This report covers 8 crystals with the wurtzite structure. Their band gaps were obtained from rev-vdW-DF2 calculations carried out in VASP 6.6.1 and are given in the following table. The structures used here were relaxed beforehand with PBE. The mean atomic mass is given by the composition and is therefore independent of the calculations reported here.

```
crystal,mean atomic mass (u),band gap (eV)
AlP,28.98,1.9
GaP,50.35,1.2
BP,20.89,1.1
SiGe,50.36,0.4
InP,72.90,0.4
InAs,94.87,0.0
ZnTe,96.49,1.0
SiC,20.05,2.3
```

- In general, the larger the band gap, the lower the mean atomic mass, with some exceptions.
- The comparison of ZnTe with SiGe runs against this tendency. Although the band gap of ZnTe is larger, at 1.0 eV compared with 0.4 eV, its mean atomic mass of 96.49 u is higher than the 50.36 u of SiGe.
- For the series BP 1.1 eV, AlP 1.9 eV, GaP 1.2 eV, InP 0.4 eV, which changes one element down a group, the band gap shows no steady trend.